For 12 crystals of three elements, the table gives the minimum direct gap, mean nearest-neighbour distance, maximum zone-centre phonon frequency without LO shift and minimum optical phonon frequency obtained from r2SCAN calculations in the unnamed code.

| crystal | structure | minimum direct gap (eV) | mean nearest-neighbour distance (Å) | max. phonon at Γ, no LO shift (cm⁻¹) | min. optical phonon at Γ (cm⁻¹) |
|---|---|---|---|---|---|
| VAlFe2 | Heusler | 0.445 | 2.45 | 394 | 253.7 |
| ZnGeO3 | R3c | 2.455 | 1.89 | 751 | 125.8 |
| Al2BN3 | P6_3mc | 5.100 | 1.72 | 1186 | 124.1 |
| Na2Be2O3 | P2_1/c | 5.170 | 1.80 | 840 | 97.9 |
| YAl2N3 | P3m1 | 3.057 | 1.95 | 795 | 81.5 |
| Zn2SeS | I-42d | 2.241 | 2.37 | 312 | 79.7 |
| GaInP2 | Pmn2_1 | 1.458 | 2.40 | 369 | 66.2 |
| NaInS2 | Pna2_1 | 2.612 | 2.53 | 346 | 51.1 |
| LiYTe2 | R3m | 2.349 | 2.86 | 274 | 25.3 |
| Cd2HgTe3 | Imm2 | 0.575 | 2.84 | 149 | 24.9 |
| AgSbS2 | R3m | 1.291 | 2.57 | 316 | 15.1 |
| AlAgO2 | P3m1 | 2.338 | 1.98 | 681 | −41.2 |

Of all entries, Na2Be2O3 shows the largest minimum direct gap and VAlFe2 the smallest, with 5.170 eV and 0.445 eV respectively. Taken over the whole table, a larger minimum direct gap is mostly found together with a higher maximum zone-centre phonon frequency without LO shift. An exception is VAlFe2 against LiYTe2: VAlFe2 has the higher maximum zone-centre phonon frequency without LO shift of the two (394 cm⁻¹ against 274 cm⁻¹), yet its minimum direct gap of 0.445 eV is smaller than that of LiYTe2 (2.349 eV). Where the table lists a negative phonon frequency, this should be read as an imaginary frequency. It follows that the structure is not stable in this particular form.